For 6 crystals that contain antimony, the table gives the maximum atomic spin moment, elastic constant C44 and volume per atom that PBEsol calculations in VASP yield.

```
crystal                max. spin moment of an atom (μB)  C44 (GPa)  volume per atom (Å³)
GdSb (rock salt)                                   6.79         21                29.401
NaFe2Sb2 (I4/mmm)                                  2.06         10                20.502
VNiSb (half-Heusler)                               1.74         51                16.397
Co2Sb (P4/nmm)                                     0.95         48                13.797
TiFeSb (half-Heusler)                              0.98         38                16.871
Mn3Sb (Cu3Au type)                                 1.98        137                13.274
```

When we move to crystals whose volume per atom is larger, the elastic constant C44 mostly becomes lower. Compare GdSb with NaFe2Sb2: the volume per atom is 29.401 Å³ for GdSb and 20.502 Å³ for NaFe2Sb2, while the elastic constant C44 is 21 GPa and 10 GPa. So the crystal with the larger volume per atom here has the higher elastic constant C44.